The table lists the shear modulus and density of 7 crystals that contain magnesium, calculated with MEAM in LAMMPS 22 Jul 2025. Unlike the other columns, the mean atomic mass was not calculated but taken from the formula.

```json
[
  {"crystal": "LiMg2 (P6_3/mmc)", "shear modulus (GPa)": 9.49, "density (g/cm³)": 1.419, "mean atomic mass (u)": 18.5},
  {"crystal": "MgAl4 (C2/m)", "shear modulus (GPa)": 24.71, "density (g/cm³)": 2.471, "mean atomic mass (u)": 26.4},
  {"crystal": "MgAl (WC type)", "shear modulus (GPa)": 23.14, "density (g/cm³)": 2.142, "mean atomic mass (u)": 25.6},
  {"crystal": "Li3Mg (Fm-3m)", "shear modulus (GPa)": 6.17, "density (g/cm³)": 0.920, "mean atomic mass (u)": 11.3},
  {"crystal": "MgAl (R-3m)", "shear modulus (GPa)": 23.63, "density (g/cm³)": 2.142, "mean atomic mass (u)": 25.6},
  {"crystal": "YMg (P-6m2)", "shear modulus (GPa)": 20.87, "density (g/cm³)": 3.300, "mean atomic mass (u)": 56.6},
  {"crystal": "LiMg2 (P-62m)", "shear modulus (GPa)": 10.56, "density (g/cm³)": 1.398, "mean atomic mass (u)": 18.5}
]
```

The highest shear modulus in the table belongs to MgAl4, at 24.71 GPa, and the lowest shear modulus to Li3Mg, at 6.17 GPa. Crystals with a higher mean atomic mass tend to have a higher shear modulus as well.

The tendency does not hold for YMg and MgAl (R-3m). Although YMg has a higher mean atomic mass, 56.6 u compared with 25.6 u, its shear modulus of 20.87 GPa is lower than the 23.63 GPa of MgAl (R-3m). The 3 crystals that contain lithium have a mean shear modulus of 8.74 GPa, compared with 23.09 GPa for the others.